Table of shear modulus, volume per atom, elastic constant C13 and elastic constant C44 for crystals that contain gallium

I used MACE with MACE-MPA-0+D3(BJ) to calculate the shear modulus, volume per atom, elastic constant C13 and elastic constant C44 for 8 crystals that contain gallium. The table gives the values I obtained.

| crystal | shear modulus (GPa) | volume per atom (Å³) | C13 (GPa) | C44 (GPa) |
|---|---|---|---|---|
| GaTlSeS (P3m1) | 15.46 | 26.3 | 11.3 | 9.0 |
| Mg2Ga2Te2S3 (P-3m1) | 17.56 | 23.8 | 14.4 | 9.0 |
| Ga5InAs6 (P3m1) | 30.40 | 23.9 | 36.6 | 24.4 |
| Ga2GeS (I-42d) | 23.62 | 22.0 | 52.7 | 29.0 |
| YGaO3 (P3m1) | 34.37 | 12.6 | 62.2 | 63.6 |
| GaBi3O6 (R3) | 17.37 | 14.7 | 63.4 | 23.3 |
| GaIn5N6 (P3m1) | 54.22 | 15.1 | 80.6 | 49.5 |
| YGaPbO4 (I4mm) | 63.49 | 12.9 | 114.4 | 80.6 |

When I compared the volume per atom with the elastic constant C13, a larger volume per atom was most of the time linked to a lower elastic constant C13. I noticed at least one case that does not fit. With 15.1 Å³, the volume per atom of GaIn5N6 is larger than the 12.6 Å³ of YGaO3, but the elastic constant C13 of GaIn5N6 is higher, at 80.6 GPa against 62.2 GPa.